For 10 crystals that contain aluminium, I calculated minimum direct gaps with HSE06@PBE in GPAW 26.7.0, and the table collects them. All calculations start from structures already relaxed with PBE. Keep in mind that the mean atomic mass is simply worked out from the formula.

```json
[
  {"crystal": "Al2TeO6", "structure": "P4_2/mnm", "minimum direct gap (eV)": 3.58, "mean atomic mass (u)": 30.8},
  {"crystal": "AlAgSeS", "structure": "Cc", "minimum direct gap (eV)": 2.52, "mean atomic mass (u)": 61.5},
  {"crystal": "AlAuMo2O8", "structure": "P2", "minimum direct gap (eV)": 1.61, "mean atomic mass (u)": 45.3},
  {"crystal": "YAl3O6", "structure": "C2/m", "minimum direct gap (eV)": 6.16, "mean atomic mass (u)": 26.6},
  {"crystal": "Ga3AlN4", "structure": "P-43m", "minimum direct gap (eV)": 3.40, "mean atomic mass (u)": 36.5},
  {"crystal": "Y3Al2InN6", "structure": "P3m1", "minimum direct gap (eV)": 2.08, "mean atomic mass (u)": 43.3},
  {"crystal": "Al2WSnO8", "structure": "Cm", "minimum direct gap (eV)": 3.95, "mean atomic mass (u)": 40.4},
  {"crystal": "AlGa3As2P2", "structure": "Cm", "minimum direct gap (eV)": 1.82, "mean atomic mass (u)": 56.0},
  {"crystal": "Al2GaAsP2", "structure": "P3m1", "minimum direct gap (eV)": 2.30, "mean atomic mass (u)": 43.4},
  {"crystal": "NaAlH4", "structure": "I4_1/a", "minimum direct gap (eV)": 5.88, "mean atomic mass (u)": 9.0}
]
```

Mostly, the crystals with a larger minimum direct gap show a lower mean atomic mass. An exception shows up with AlAgSeS, whose minimum direct gap of 2.52 eV is larger than that of AlAuMo2O8 (1.61 eV). Its mean atomic mass, 61.5 u, is nonetheless higher than the 45.3 u of AlAuMo2O8.